The longitudinal speed of sound and mean nearest-neighbour distance given here for 12 crystals of space group P-62m are results of SevenNet-0 calculations run in SevenNet.

| crystal | longitudinal speed of sound (km/s) | mean nearest-neighbour distance (Å) |
|---|---|---|
| Zr6TiTe2 | 4.2 | 2.90 |
| Zn2SnF6 | 4.5 | 2.12 |
| Fe6Ge2B | 5.4 | 2.29 |
| TaNb5C6 | 6.9 | 2.24 |
| Zr6Ga2Ag | 4.1 | 2.91 |
| Ba3SrCa2O6 | 4.7 | 2.58 |
| ThRb2F6 | 3.5 | 2.47 |
| Lu5Sc3Te | 3.1 | 3.15 |
| Lu3Sc5Te | 3.5 | 3.11 |
| HfRhSi | 4.7 | 2.58 |
| TaNb5C3N3 | 6.6 | 2.20 |
| TiReGe | 4.7 | 2.58 |

Most crystals with a larger mean nearest-neighbour distance show a lower longitudinal speed of sound. Fe6Ge2B has a larger mean nearest-neighbour distance than Zn2SnF6, 2.29 Å against 2.12 Å. Its longitudinal speed of sound is nevertheless higher, 5.4 km/s against 4.5 km/s.